For 6 crystals of space group P-6 that contain chlorine, lattice parameter a, maximum atomic spin moment and band gap were calculated with PBEsol using VASP. The results are listed below. Mean atomic mass comes directly from the chemical formula, not from the calculations.

\begin{tabular}{lrrrr}
\hline
crystal & a (Å) & max. spin moment of an atom (μB) & mean atomic mass (u) & band gap (eV) \\
\hline
EuLuCl6 & 7.33 & 6.159 & 67.5 & 0.00 \\
SmLuCl6 & 7.30 & 5.079 & 67.3 & 0.00 \\
LaSmCl6 & 7.37 & 5.082 & 62.7 & 0.00 \\
LaNdCl6 & 7.38 & 2.869 & 62.0 & 0.00 \\
LaPrCl6 & 7.40 & 1.914 & 61.6 & 0.18 \\
LaCeCl6 & 7.43 & 0.974 & 61.5 & 0.00 \\
\hline
\end{tabular}

In most pairs of crystals, the one with the higher mean atomic mass has the smaller lattice parameter a. EuLuCl6 and SmLuCl6 do not fit this pattern. Mean atomic mass is higher for EuLuCl6 (67.5 u against 67.3 u), while its lattice parameter a is larger (7.33 Å against 7.30 Å). At the top of the lattice parameter a range is LaCeCl6 with 7.43 Å. At the bottom is SmLuCl6 with 7.30 Å.